Calculated density and Young's modulus of crystals that contain silicon

For 10 crystals that contain silicon, the density and Young's modulus were calculated with SevenNet-l3i5 in SevenNet. The values are given below.

```json
[
  {"crystal": "TaNb2Co3SiGe2", "structure": "Amm2", "density (g/cm³)": 9.411, "Young's modulus (GPa)": 186},
  {"crystal": "SiO2", "structure": "P4_12_12", "density (g/cm³)": 2.158, "Young's modulus (GPa)": 66},
  {"crystal": "MgZnSi2O6", "structure": "P2/m", "density (g/cm³)": 4.086, "Young's modulus (GPa)": 123},
  {"crystal": "Ta3Mo3Si2C4", "structure": "P-3m1", "density (g/cm³)": 10.219, "Young's modulus (GPa)": 190},
  {"crystal": "Co2Ni3Si10", "structure": "Immm", "density (g/cm³)": 4.884, "Young's modulus (GPa)": 89},
  {"crystal": "Ti3Si4Ge2", "structure": "C222", "density (g/cm³)": 5.016, "Young's modulus (GPa)": 162},
  {"crystal": "HfTiNbVSi8", "structure": "Cm", "density (g/cm³)": 5.578, "Young's modulus (GPa)": 165},
  {"crystal": "Si5Sn2Pb", "structure": "Pm", "density (g/cm³)": 4.473, "Young's modulus (GPa)": 66},
  {"crystal": "HfTi2WSi4", "structure": "Pmm2", "density (g/cm³)": 7.524, "Young's modulus (GPa)": 164},
  {"crystal": "CoNiSiGe", "structure": "Pmc2_1", "density (g/cm³)": 7.152, "Young's modulus (GPa)": 121}
]
```

Density: maximum for Ta3Mo3Si2C4 (10.219 g/cm³), minimum for SiO2 (2.158 g/cm³). Where the density is higher, the Young's modulus is mostly higher too. An exception is Co2Ni3Si10: its density is higher than that of MgZnSi2O6 (4.884 g/cm³ against 4.086 g/cm³), yet its Young's modulus is lower (89 GPa against 123 GPa).